In the table below are the ionisation energy, minimum direct gap and electron affinity of 8 films with (001) faces. These values were not taken from elsewhere but calculated by us with PBE0@PBE in GPAW 26.7.0. The structures used here were relaxed beforehand with PBEsol.

\begin{tabular}{lrrrrr}
\hline
crystal & crystal structure & film & ionisation energy (eV) & minimum direct gap (eV) & electron affinity (eV) \\
\hline
Li2CO3(001) & C2/c & 11.2 Å & 7.970 & 7.723 & 0.354 \\
KCl(001) & rock salt & 18.7 Å & 7.666 & 7.061 & 0.605 \\
RbCl(001) & rock salt & 13.1 Å & 7.463 & 6.811 & 0.652 \\
GeO2(001) & P4\_12\_12 & 9.0 Å & 9.885 & 4.812 & 5.076 \\
SnF2(001) & P4\_12\_12 & 10.2 Å & 6.595 & 4.627 & 1.969 \\
SnO2(001) & rutile & 6.4 Å & 8.738 & 3.216 & 5.522 \\
BiS2(001) & C2/m & 13.2 Å & 5.655 & 2.740 & 3.237 \\
Si3Ge(001) & P2/m & 20.1 Å, H-capped & 5.024 & 1.827 & 3.197 \\
\hline
\end{tabular}

On the whole, crystals with a larger electron affinity tend to have a smaller minimum direct gap, although the trend is not without exceptions. The comparison between GeO2(001) and Si3Ge(001) runs the other way. Although the electron affinity of GeO2(001) is larger, at 5.076 eV against 3.197 eV, its minimum direct gap is larger, at 4.812 eV against 1.827 eV. The mean electron affinity of the 3 crystals that contain oxygen is 3.651 eV. The crystals that remain have a mean electron affinity of 1.932 eV.